Table of work function and surface energy: films that contain niobium

For 9 films that contain niobium we calculated the work function and surface energy with PBEsol in VASP. The values are set out in the following table.

\begin{tabular}{lrrrr}
\hline
crystal & crystal structure & film & work function (eV) & surface energy (J/m²) \\
\hline
TaNbP2(010) & Pc & 14.1 Å & 4.078 & 2.618 \\
NbN(10-10) & NiAs type & 10.1 Å & 4.125 & 2.274 \\
TaNb2C3(10-10) & P-3m1 & 8.2 Å & 4.131 & 3.491 \\
NbFeSb(110) & half-Heusler & 4.2 Å & 4.261 & 2.085 \\
Nb2MnCrP2(100) & Pmn2\_1 & 5.3 Å & 4.328 & 2.804 \\
ScNbGa2Sb2(010) & Amm2 & 3.9 Å & 4.353 & 1.239 \\
NbGe2(001) & I4/mmm & 4.2 Å & 4.413 & 1.437 \\
TiNb(110) & I4\_1/amd & 4.6 Å & 4.425 & 2.038 \\
Ta2NbTe6(010) & C2/m & 7.2 Å & 4.951 & 0.741 \\
\hline
\end{tabular}

The surface energy ranges from 0.741 J/m² for Ta2NbTe6(010) to 3.491 J/m² for TaNb2C3(10-10). Broadly, work function and surface energy move in opposite directions: where the work function is larger, the surface energy is usually lower. Compare TaNb2C3(10-10) with TaNbP2(010): work function 4.131 eV against 4.078 eV, surface energy 3.491 J/m² against 2.618 J/m². Here the larger work function comes with a higher surface energy, contrary to the tendency.